## Films with (010) faces: computed mean nearest-neighbour distance and minimum direct gap

The table lists the mean nearest-neighbour distance and minimum direct gap of 15 films with (010) faces, which we calculate with LDA in VASP 6.6.1.

```
crystal           crystal structure    film  mean nearest-neighbour distance (Å)  minimum direct gap (eV)
MgZnO2(010)                      Cm   6.5 Å                               1.8886                     2.14
Mg4CdO5(010)                   Immm   8.6 Å                               2.0998                     2.29
CdSb(010)                      Pbca   4.1 Å                               2.7385                     1.17
ScInCu2O4(010)                 C2/m   8.1 Å                               1.8628                     0.85
TiO2(010)                      Pbcn   8.1 Å                               1.8294                     2.62
Al2Ga2InAs5(010)               Imm2   8.1 Å                               2.4404                     1.13
HfSiO4(010)                    Cmmm   6.5 Å                               1.8139                     2.01
TiZnMoO6(010)                    Cm   3.7 Å                               1.7918                     2.87
MgZn2S3(010)                     Cm   5.7 Å                               2.2741                     2.52
NbAlO4(010)                    Cmmm  12.9 Å                               1.8917                     1.53
ZrHfO4(010)                    Pmmn   5.3 Å                               2.0701                     2.43
K2PtS2(010)                    Immm  10.3 Å                               2.6280                     0.72
Si2N2O(010)                  Cmc2_1   8.2 Å                               1.6412                     3.07
Ge2Sb2Se5(010)                   Cm  11.2 Å                               2.5811                     0.53
SnSiO4(010)                    Cmmm  12.8 Å                               1.8365                     1.69
```

The minimum direct gap and the mean nearest-neighbour distance tend to run in opposite directions: where the minimum direct gap is larger, the mean nearest-neighbour distance is usually smaller. MgZn2S3(010) departs from this tendency. Its minimum direct gap is larger than that of ScInCu2O4(010) (2.52 eV against 0.85 eV), but its mean nearest-neighbour distance is larger (2.2741 Å against 1.8628 Å). A further exception appears for ZrHfO4(010) and SnSiO4(010). Although ZrHfO4(010) has the larger minimum direct gap, with 2.43 eV against 1.69 eV for SnSiO4(010), the calculation gives ZrHfO4(010) a mean nearest-neighbour distance of 2.0701 Å, which is larger than the 1.8365 Å of SnSiO4(010).